Table of mean nearest-neighbour distance and formation energy for crystals that contain antimony

This table contains 9 crystals that contain antimony together with their mean nearest-neighbour distance and formation energy, each calculated with MACE-MPA-0 as implemented in MACE 0.3.16.

\begin{tabular}{lrr}
\hline
crystal & mean nearest-neighbour distance (Å) & formation energy (eV/atom) \\
\hline
FeSb2 (Fmmm) & 2.804 & 0.158 \\
Al3InSb4 (P-43m) & 2.715 & -0.149 \\
GeSb2S4 (I-4m2) & 2.702 & -0.138 \\
ScGeSbS4 (I-4m2) & 2.631 & -0.734 \\
Al2GaIn4BSb8 (Cm) & 2.614 & 0.004 \\
GeSb2Te2S2 (Cm) & 2.585 & -0.095 \\
Al4Ga4Sb3As5 (Pm) & 2.516 & -0.302 \\
Mg4Sb2O (I4/mmm) & 2.393 & -1.014 \\
Al5InSbN5 (P3m1) & 1.993 & -0.884 \\
\hline
\end{tabular}

With some exceptions, the crystals with a larger mean nearest-neighbour distance are also those with a higher formation energy. One deviation concerns Al3InSb4 and Al2GaIn4BSb8: with 2.715 Å against 2.614 Å, Al3InSb4 has the larger mean nearest-neighbour distance, yet its formation energy, -0.149 eV/atom, is lower than the 0.004 eV/atom of Al2GaIn4BSb8. The mean nearest-neighbour distance is almost equal for ScGeSbS4 and Al2GaIn4BSb8, at 2.631 Å and 2.614 Å. The formation energy, in contrast, is -0.734 eV/atom for ScGeSbS4 and 0.004 eV/atom for Al2GaIn4BSb8. Whether each of these crystals can be made is not determined by these calculations, and some are known only on paper.